## Calculated distance to the site's neighbours, maximum gap near the Fermi level and change in volume per atom for point defects in crystals that contain cadmium

Below are the distance to the site's neighbours, maximum gap near the Fermi level and change in volume per atom of 7 point defects in crystals that contain cadmium. Each value was computed with PBEsol in Quantum ESPRESSO 7.5.

```
crystal    crystal structure                                            defect  mean distance to neighbours (Å)  max. gap near the Fermi level (eV)  change in volume (%)
ZnCd4Se5               I-4m2                                             20% P                            2.525                               0.399                  -3.0
TiCdAsP                  R3m                                           12.5% O                            2.400                               0.504                  -1.8
CsCdF3      cubic perovskite                                            25% Al                            1.851                               2.869                  -1.6
MgZnCdTe3             P6_3mc                        Se-doped, cell of 36 atoms                            2.598                               0.952                  -1.2
CdSe             zinc blende                        Te-doped, cell of 32 atoms                            2.783                               0.426                   1.3
CdS                     Imm2  25% As, +0.75% biaxial strain in the (110) plane                            2.581                               0.664                   1.7
ZnCdSe2                 P3m1                                          12.5% Cl                            2.657                               0.475                   2.6
```

ZnCdSe2 with 12.5% Cl has the largest change in volume per atom in the table (2.6 %). The smallest change in volume per atom is found for ZnCd4Se5 with 20% P (-3.0 %). With some exceptions, the crystals with larger changes in volume per atom are also those with larger distances to the site's neighbours. CsCdF3 with 25% Al and ZnCd4Se5 with 20% P run against this tendency. Although the change in volume per atom of CsCdF3 with 25% Al is larger, -1.6 % as against -3.0 %, its distance to the site's neighbours (1.851 Å) is smaller than that of ZnCd4Se5 with 20% P (2.525 Å).